### Table of Fermi velocity and density of states near the Fermi level, crystals with the rock-salt structure

This table holds calculated Fermi velocity and density of states near the Fermi level for 12 crystals with the rock-salt structure. The method was HSE06, and the program was VASP. The crystal structures were relaxed beforehand with r2SCAN.

| crystal | mean Fermi velocity (×10⁵ m/s) | DOS within 0.2 eV of the Fermi level (states/eV per atom) |
|---|---|---|
| AlP | 7.241 | 0.25 |
| AlAs | 8.664 | 0.31 |
| ZrN | 12.142 | 0.28 |
| InAs | 9.600 | 0.47 |
| NbS | 8.091 | 0.78 |
| InTe | 10.477 | 0.44 |
| MoP | 5.590 | 0.90 |
| TiN | 9.384 | 0.32 |
| HgSe | 6.629 | 0.40 |
| BeTe | 7.071 | 0.22 |
| HgO | 3.287 | 0.26 |
| GaAs | 10.440 | 0.47 |

Plotted against the density of states near the Fermi level, the Fermi velocity shows no clear pattern. Top of the range in density of states near the Fermi level: MoP, 0.90 states/eV per atom. Bottom: BeTe, 0.22 states/eV per atom.